Using PET-OMat-S+D3(BJ) in UPET, we computed the formation energy, density and mean nearest-neighbour distance of 8 crystals of space group C2 that contain nitrogen. The table summarizes these results. We list the mean atomic mass for reference. It derives from the formula, not from the calculations.

| crystal | formation energy (eV/atom) | mean atomic mass (u) | density (g/cm³) | mean nearest-neighbour distance (Å) |
|---|---|---|---|---|
| AlB5Sb3N3 | 0.192 | 40.7 | 3.70 | 1.694 |
| Zr3Ge3N8 | -0.804 | 43.1 | 5.64 | 1.896 |
| ScGaN2 | -1.114 | 35.7 | 5.66 | 2.131 |
| Zr3Si2GeN8 | -1.171 | 36.8 | 5.03 | 1.812 |
| Hf3Si3N8 | -1.358 | 52.3 | 7.49 | 1.798 |
| Y2Sc2AlGaN6 | -1.472 | 37.4 | 5.32 | 2.172 |
| ScAlN2 | -1.673 | 25.0 | 4.23 | 2.065 |
| YScN2 | -1.978 | 40.5 | 5.24 | 2.281 |

In most cases, the crystals with a higher formation energy have a smaller mean nearest-neighbour distance. Zr3Ge3N8 and Hf3Si3N8 form an exception. Zr3Ge3N8 leads in formation energy, with -0.804 eV/atom against -1.358 eV/atom. Its mean nearest-neighbour distance is larger nonetheless, with 1.896 Å against 1.798 Å.